Calculated net spin moment per atom and mean nearest-neighbour distance of films with (010) faces that contain manganese

We calculated the net spin moment per atom and mean nearest-neighbour distance of 6 films with (010) faces that contain manganese with PBE in GPAW. The table collects the results.

```
crystal         crystal structure                     film  net moment per atom (μB)  mean nearest-neighbour distance (Å)
NbMn(010)                       –  11 Å, Mn at the surface                       0.4                                2.573
Nb5Mn3Fe2(010)                  –  11 Å, Fe at the surface                       0.4                                2.562
MnCoP(010)                   Pnma                    6.9 Å                       1.0                                2.252
NbMnB2(010)                  Amm2                    9.6 Å                       0.5                                2.004
Nb5V2Mn3(010)                   –   11 Å, V at the surface                       0.1                                2.584
MgMnS2(010)                    Cm                    5.5 Å                       1.2                                2.399
```

The mean nearest-neighbour distance is largest for Nb5V2Mn3(010) (2.584 Å) and smallest for NbMnB2(010) (2.004 Å). In general, the mean nearest-neighbour distance is smaller for crystals whose net spin moment per atom is larger. Against this tendency, MgMnS2(010) has a larger net spin moment per atom than NbMnB2(010) (1.2 μB and 0.5 μB) and still a larger mean nearest-neighbour distance (2.399 Å and 2.004 Å).